Using GPAW 26.7.0 and HSE06@PBE, the minimum direct gaps were calculated for 12 crystals that contain boron. The results are tabulated below. All calculations start from structures relaxed with PBEsol. The mean atomic mass is not a calculated result but follows directly from the chemical formula. It should be kept in mind that these calculations do not establish whether each crystal can be made. Some of the crystals exist only on paper.

```
crystal           structure  mean atomic mass (u)  minimum direct gap (eV)
AlBP2                  P3m1                  24.9                     2.10
BaGaBH2O3            P6_3/m                  33.5                     5.37
YBO3       cubic perovskite                  29.5                     5.50
Al2BN3                 P3m1                  17.8                     5.43
AlB2AsP2               Imm2                  30.9                     1.04
InB3N4                P-43m                  25.4                     4.69
AlB2N3                 Imm2                  15.1                     4.72
AlB3PN3                  Cm                  16.6                     1.87
GaB4P5                   Cm                  26.8                     1.33
Al2BP3                 P3m1                  26.3                     2.11
AlB3N4                P-43m                  14.4                     5.00
GaB2P3                 Imm2                  30.7                     1.51
```

The minimum direct gap and the mean atomic mass appear to be unrelated for the crystals considered here. With minimum direct gaps of 4.69 eV and 4.72 eV, InB3N4 and AlB2N3 are nearly alike in this respect, but their mean atomic masses, 25.4 u and 15.1 u, are clearly apart. The minimum direct gaps range from 1.04 eV for AlB2AsP2 to 5.50 eV for YBO3.